### Computed longitudinal speed of sound and bulk modulus across crystals that contain platinum

The table covers 8 crystals that contain platinum. Each row gives longitudinal speed of sound and bulk modulus as calculated with PBEsol, using VASP 6.6.1.

| crystal | structure | longitudinal speed of sound (km/s) | bulk modulus (GPa) |
|---|---|---|---|
| Li2PtH4 | I4/mmm | 3.22 | 36.0 |
| PtTe | P4_2/mmc | 3.38 | 96.4 |
| LuY3Pt4Sb4 | P-43m | 4.23 | 112.2 |
| LuPtSb | half-Heusler | 3.95 | 115.9 |
| PdPtTe2 | P-3m1 | 3.78 | 125.3 |
| Ni2PtSi4 | R-3m | 6.04 | 180.1 |
| VPtSi | half-Heusler | 5.19 | 188.3 |
| Mn3Pt | Cu3Au type | 6.54 | 293.5 |

The bulk modulus and the longitudinal speed of sound mostly go together. A higher bulk modulus usually comes with a higher longitudinal speed of sound. Compare PdPtTe2 with LuY3Pt4Sb4. The bulk modulus is 125.3 GPa for PdPtTe2 and 112.2 GPa for LuY3Pt4Sb4. The longitudinal speed of sound is 3.78 km/s and 4.23 km/s. So PdPtTe2 has the higher bulk modulus and yet the lower longitudinal speed of sound.